## Crystals of four elements: formation energies

We calculate the formation energies of 10 crystals of four elements with LDA in VASP and collect the values in the table below. The formula alone fixes the mean atomic mass, so it is not a calculated result.

| crystal | structure | formation energy (eV/atom) | mean atomic mass (u) |
|---|---|---|---|
| Sc3AlInN5 | I4mm | −1.6153 | 34.7 |
| HfNbV2O8 | P2/m | −3.0569 | 41.8 |
| Mg2ZnCd3O6 | Cm | −1.8756 | 45.6 |
| RbSrLi2Se4 | I4mm | −1.2537 | 62.9 |
| MoSnSeS3 | P3m1 | −0.4732 | 65.0 |
| MnCdSb2S2 | Pm | −0.2489 | 79.2 |
| Ga5InSb3As3 | P3m1 | −0.1578 | 87.8 |
| InAuSeS | P3m1 | −0.2516 | 105.7 |
| Si2Ge2SnPb3 | Fmm2 | 0.2764 | 117.7 |
| Au2PdSn2Sb | P-4m2 | −0.0569 | 143.3 |

Of all entries, Si2Ge2SnPb3 reaches the highest formation energy (0.2764 eV/atom), while HfNbV2O8 stays at the lowest (−3.0569 eV/atom). A higher mean atomic mass tends to go with a higher formation energy. Compare HfNbV2O8 with Sc3AlInN5: HfNbV2O8 has the higher mean atomic mass (41.8 u versus 34.7 u) but the lower formation energy (−3.0569 eV/atom versus −1.6153 eV/atom).